# Calculation of density, mean nearest-neighbour distance and formation energy for crystals of space group Pmmm that contain niobium

For 12 crystals of space group Pmmm that contain niobium, the density, mean nearest-neighbour distance and formation energy were calculated with VASP at the LDA level. The results are given in the table.

<table>
<tr><th>crystal</th><th>density (g/cm³)</th><th>mean nearest-neighbour distance (Å)</th><th>formation energy (eV/atom)</th></tr>
<tr><td>Ti3NbSi4</td><td>5.1</td><td>2.57</td><td>−0.57</td></tr>
<tr><td>Ti4TaNb2Al9</td><td>5.3</td><td>2.77</td><td>−0.36</td></tr>
<tr><td>Ti4TaNbAl9Mo</td><td>5.4</td><td>2.76</td><td>−0.35</td></tr>
<tr><td>ZrNbSi2</td><td>6.2</td><td>2.64</td><td>−0.49</td></tr>
<tr><td>NbMoB4</td><td>7.3</td><td>1.96</td><td>−0.55</td></tr>
<tr><td>TaNbSi2</td><td>9.0</td><td>2.57</td><td>−0.33</td></tr>
<tr><td>TaNbMo2</td><td>12.1</td><td>2.73</td><td>−0.10</td></tr>
<tr><td>Ta3Nb5</td><td>12.2</td><td>2.81</td><td>0.00</td></tr>
<tr><td>Ta3Nb4W</td><td>13.4</td><td>2.78</td><td>−0.01</td></tr>
<tr><td>Nb3AgPtW3</td><td>14.6</td><td>2.75</td><td>0.09</td></tr>
<tr><td>Ta5Nb</td><td>15.7</td><td>2.71</td><td>0.18</td></tr>
<tr><td>Ta3NbW4</td><td>17.5</td><td>2.75</td><td>−0.09</td></tr>
</table>

The density ranges from 5.1 g/cm³ for Ti3NbSi4 to 17.5 g/cm³ for Ta3NbW4. A higher density is, in most cases, accompanied by a higher formation energy. NbMoB4 goes against this: its density is higher than that of Ti4TaNb2Al9 (7.3 g/cm³ against 5.3 g/cm³), yet its formation energy is lower (−0.55 eV/atom against −0.36 eV/atom). Averaged over the 3 crystals that contain titanium, the density is 5.3 g/cm³. For the remaining crystals, the average is 12.0 g/cm³.